## Minimum direct gap and effective electron mass across crystals that contain silicon

Calculations with GLLB-SC, run in GPAW 26.7.0, supply the minimum direct gap and effective electron mass of the 9 crystals that contain silicon in the table. The crystal structures rest on a relaxation with PBEsol, carried out before the present calculations. The formula alone determines the mean atomic mass, so this column is not a calculated result.

| crystal | structure | minimum direct gap (eV) | mean atomic mass (u) | electron mass (mₑ) |
|---|---|---|---|---|
| Si2Ge3Sn | I-4m2 | 0.50 | 65.46 | 0.214 |
| BaAlSiH | P3m1 | 2.03 | 48.35 | 0.367 |
| HfSiGe4N8 | C2/m | 2.14 | 43.51 | 0.205 |
| ZnSiP2 | I-42d | 2.20 | 38.85 | 0.364 |
| Zr3Si3N8 | R-3m | 3.14 | 33.57 | 0.600 |
| SiGe5N8 | I-4 | 3.83 | 35.95 | 0.263 |
| HfSi5N8 | I-4 | 5.65 | 30.78 | 0.434 |
| Si5SnN8 | F-43m | 5.83 | 26.51 | 0.500 |
| KAlSiO4 | P6_3 | 8.72 | 22.59 | 0.540 |

Crystals with a higher mean atomic mass tend to have a smaller effective electron mass. Compare BaAlSiH with SiGe5N8: the mean atomic mass of BaAlSiH, 48.35 u, exceeds that of SiGe5N8, 35.95 u, yet the effective electron mass of BaAlSiH, 0.367 mₑ, is larger than the 0.263 mₑ of SiGe5N8. Averaged over the 3 crystals that contain germanium, the effective electron mass comes to 0.227 mₑ, compared with 0.468 mₑ for the rest.